### A survey of crystals of three elements by calculated density and volume per atom

The table below collects the calculated density and volume per atom of 20 crystals of three elements, obtained with PBE in the unnamed code. Unlike the other columns, the mean atomic mass comes from the formula, not from the calculations.

| crystal | structure | density (g/cm³) | mean atomic mass (u) | volume per atom (Å³) |
|---|---|---|---|---|
| Al3BN2 | Cmc2_1 | 2.8 | 20.0 | 11.8 |
| GaCuSe2 | I-42d | 5.3 | 72.8 | 22.6 |
| Sn2TeSe | R-3m | 6.1 | 111.0 | 30.2 |
| RbNa3Te2 | P-3m1 | 3.3 | 68.3 | 34.4 |
| Y2SiO | P-4m2 | 4.4 | 55.5 | 20.9 |
| Al4Co3Ni | Pmmm | 6.1 | 42.9 | 11.8 |
| ScPt3S | P4mm | 12.1 | 132.5 | 18.1 |
| Nb2PdS2 | P-3m1 | 6.3 | 71.3 | 18.8 |
| Cd3Se2S | P3m1 | 5.1 | 87.9 | 28.5 |
| Ga3InO3 | P3m1 | 5.2 | 53.1 | 16.9 |
| TaSi2Ge3 | P6/mmm | 4.5 | 75.8 | 27.7 |
| Nb2B3C | P4/mmm | 5.0 | 38.4 | 12.8 |
| TaAl3N4 | P4/mmm | 7.1 | 39.7 | 9.3 |
| HfSn3O8 | I4/mmm | 8.1 | 55.2 | 11.3 |
| YSbI6 | Cmmm | 5.5 | 121.5 | 36.4 |
| Ge3Te2S | R-3m | 5.7 | 84.2 | 24.7 |
| AlSnH4 | P4/mmm | 3.7 | 25.0 | 11.2 |
| HfAg2Sn2 | I4/mmm | 9.2 | 126.3 | 22.8 |
| GaIn15O24 | C2 | 6.7 | 54.4 | 13.4 |
| HfTiH6 | R-3m | 7.1 | 29.1 | 6.8 |

Broadly, the mean atomic mass and the volume per atom move in the same direction: the higher the one, the larger the other, with some exceptions. An exception appears with ScPt3S and RbNa3Te2. Although ScPt3S has the higher mean atomic mass (132.5 u against 68.3 u), its volume per atom of 18.1 Å³ is smaller than the 34.4 Å³ of RbNa3Te2.

The 3 crystals that contain tellurium have a mean volume per atom of 29.8 Å³, the others one of 17.7 Å³. Of the crystals listed, YSbI6 has the largest volume per atom, 36.4 Å³, and HfTiH6 the smallest, 6.8 Å³.